For 17 crystals that contain indium, we calculated the band gaps with WC in SIESTA, and the results are collected in the table below. Each structure had been relaxed with LDA before the present calculations. The mean atomic mass is not a calculated quantity but follows directly from the chemical formula.

```
crystal,structure,band gap (eV),mean atomic mass (u)
GaIn5As5P,Pm,0.00,87
GaInSbAs,R3m,0.00,95
GaIn5As3P3,Pm,0.31,80
GaIn5As2P4,Pm,0.38,76
Ga2InN3,P3m1,0.47,49
GaIn5P6,Pm,0.81,69
ScInCu2O4,P-3m1,0.84,44
AlGa2InS6,R3,1.13,47
ScInN2,C2/m,1.43,47
GaInO3,P6_3/mmc,1.64,47
ScInN2,I4_1/amd,1.71,47
ScInN2,R-3m,1.85,47
ScAlInN3,C2/m,2.14,38
ScInN2,Pna2_1,2.20,47
Ga3InO6,R3,2.31,42
Cs2In2Br3F3,R3m,2.38,79
ScGa2InO6,R3,2.97,40
```

Similar mean atomic masses do not guarantee similar band gaps: GaIn5As3P3 and Cs2In2Br3F3 have mean atomic masses of 80 u and 79 u but band gaps of 0.31 eV and 2.38 eV. Crystals with a higher mean atomic mass tend to have a smaller band gap.

One departure from this trend involves Cs2In2Br3F3 and ScInCu2O4: although the mean atomic mass of Cs2In2Br3F3 is higher (79 u versus 44 u), its band gap, 2.38 eV, is larger than that of ScInCu2O4, 0.84 eV. Of the crystals in the table, 4 contain arsenic. Their mean band gap is 0.17 eV, whereas that of the others is 1.68 eV.